The table holds calculated formation energy and extinction coefficient at 589 nm for 14 crystals that contain selenium. The method was PBEsol, and the program was GPAW. The mean atomic mass does not come from the calculations. It is found from the formula alone.

| crystal | structure | formation energy (eV/atom) | mean atomic mass (u) | extinction coefficient at 589 nm |
|---|---|---|---|---|
| PbSe | rock salt | -0.5326 | 143.1 | 3.018 |
| CdSnSe | Cmme | -0.2133 | 103.4 | 5.009 |
| CdWSe4 | Pnc2 | -0.1798 | 102.0 | 2.593 |
| AlGaAu2Se4 | I-4 | -0.3659 | 100.8 | 1.433 |
| InCuSe2 | P-4m2 | -0.4105 | 84.1 | 1.027 |
| Cu2ZnSnSe4 | I-42m | -0.3653 | 78.4 | 0.827 |
| AlAgSe2 | Amm2 | -0.4358 | 73.2 | 0.500 |
| AlGaCu2Se4 | I-4 | -0.5306 | 67.5 | 1.204 |
| AlCuSe2 | R3m | -0.5166 | 62.1 | 0.572 |
| Al2TeSeS | Cc | -0.7689 | 58.5 | 0.000 |
| CuBSe2 | I-42d | -0.1330 | 58.1 | 0.069 |
| MgSe | zinc blende | -1.2135 | 51.6 | 0.000 |
| CuBSeS | I2_12_12_1 | -0.2708 | 46.3 | 0.068 |
| Mg3ZnSe2S2 | Cmm2 | -1.1568 | 45.0 | 0.001 |

The extinction coefficient at 589 nm and the mean atomic mass mostly rise together. A crystal with a higher extinction coefficient at 589 nm usually has a higher mean atomic mass. CuBSeS has a higher extinction coefficient at 589 nm than Al2TeSeS (0.068 against 0.000). Yet its mean atomic mass is lower: 46.3 u against 58.5 u. On average, the extinction coefficient at 589 nm is 0.023 for the crystals that contain sulfur, of which there are 3. It is 1.477 for the rest.